Below are calculated density of states near the Fermi level and Fermi velocity for 8 crystals that contain platinum. The calculations used revPBE and ran in FLEUR. These calculations start from structures that were already relaxed with PBEsol. The mean atomic mass is bookkeeping. It follows from the formula of each crystal.

| crystal | structure | mean atomic mass (u) | DOS within 0.2 eV of the Fermi level (states/eV per atom) | mean Fermi velocity (×10⁵ m/s) |
|---|---|---|---|---|
| CoPt | WC type | 127 | 0.956 | 3.8 |
| MnPt3 | Cu3Au type | 160 | 0.779 | 4.2 |
| CuPtIr | P3m1 | 150 | 1.289 | 3.4 |
| NiPdPtRu | Pmmm | 115 | 1.509 | 3.0 |
| PtSn | NiAs type | 157 | 0.356 | 10.6 |
| CuAgPt | P3m1 | 122 | 0.360 | 8.5 |
| FePt | R-3m | 125 | 0.738 | 4.6 |
| VPt3 | Cu3Au type | 159 | 1.065 | 2.7 |

The density of states near the Fermi level ranges from 0.356 states/eV per atom for PtSn up to 1.509 states/eV per atom for NiPdPtRu. As a rule, the Fermi velocity goes down as the density of states near the Fermi level goes up. It is a tendency, not a law. CuPtIr and VPt3 go against the trend. The density of states near the Fermi level is 1.289 states/eV per atom for CuPtIr and 1.065 states/eV per atom for VPt3. But the Fermi velocity is 3.4 ×10⁵ m/s for CuPtIr and 2.7 ×10⁵ m/s for VPt3, so it is higher for CuPtIr.